# Overview of maximum atomic spin moment and outward shift of the neighbours for point defects in crystals that contain tantalum

This page gives calculated maximum atomic spin moment and outward shift of the neighbours for 15 point defects in crystals that contain tantalum. The calculations were done in VASP at the PBE level.

| crystal | crystal structure | defect | max. spin moment of an atom (μB) | mean outward shift of neighbours (Å) |
|---|---|---|---|---|
| TaCu3S4 | P-43m | Cu-on-Ta antisite, cell of 32 atoms | 0.26 | -0.04 |
| Ta2VO6 | P4_2/mnm | V-on-Ta antisite, cell of 36 atoms | 2.14 | 0.03 |
| TaInO4 | P2/c | Ta vacancy, cell of 23 atoms | 0.78 | 0.20 |
| YTaO4 | P2/c | Y-on-Ta antisite, cell of 24 atoms | 0.44 | 0.19 |
| TaCrO4 | Cmmm | Cr-on-Ta antisite, −3% biaxial strain in the (001) plane, cell of 24 atoms | 2.55 | -0.01 |
| TaNbVN3 | P3m1 | Ta vacancy, cell of 23 atoms | 0.10 | 0.07 |
| KLiTa2O6 | Pmm2 | Ta vacancy, cell of 29 atoms | 0.41 | 0.35 |
| Ta2NbVO8 | Cmm2 | Nb-on-Ta antisite (site 1 of 2), cell of 24 atoms | 2.18 | 0.01 |
| TaNbO5 | P2_1/m | Ta vacancy, cell of 27 atoms | 0.83 | 0.21 |
| TaVO4 | Cmmm | Ta vacancy, cell of 23 atoms | 1.00 | 0.22 |
| TaAlPb2O6 | P4/mmm | O vacancy (next to 2 Ta), cell of 29 atoms | 0.01 | 0.04 |
| Lu2TaNbO8 | P2 | Nb-on-Lu antisite (site 2 of 2), cell of 24 atoms | 1.13 | -0.03 |
| Ta2Cd2O7 | Fd-3m | Cd vacancy, cell of 43 atoms | 0.53 | 0.41 |
| K3Ta2NbO9 | P-3m1 | Ta vacancy, cell of 29 atoms | 0.83 | 0.19 |
| TaNbCo4 | F-43m | Nb-on-Ta antisite, cell of 24 atoms | 0.26 | 0.00 |

There is no clear pattern linking the maximum atomic spin moment to the outward shift of the neighbours in this table. The largest maximum atomic spin moment in the table belongs to the Cr-on-Ta antisite in TaCrO4 (2.55 μB), the smallest maximum atomic spin moment to the O vacancy in TaAlPb2O6 (0.01 μB).